## Band gap and mean nearest-neighbour distance of crystals of 5 elements: calculated values

The following table gives calculated values of the band gap and mean nearest-neighbour distance for 6 crystals of 5 elements. All calculations were carried out with rev-vdW-DF2 in VASP.

```
crystal,structure,band gap (eV),mean nearest-neighbour distance (Å)
W3MoTeSe2S5,Pm,0.82,2.4602
Ge3SnTeSeS2,Pm,0.35,2.5308
WMoTeSe2S,P3m1,0.39,2.5390
Pt3MoTe3Se4S,Pm,0.00,2.5545
ZrHf2Te4SeS,Cm,0.00,2.7136
GaSb3Te2Se3S,Cm,0.18,2.7226
```

Crystals with a larger mean nearest-neighbour distance tended to have a smaller band gap. One exception was GaSb3Te2Se3S: its mean nearest-neighbour distance was larger than that of Pt3MoTe3Se4S (2.7226 Å against 2.5545 Å), yet its band gap, 0.18 eV, was larger than the 0.00 eV of Pt3MoTe3Se4S.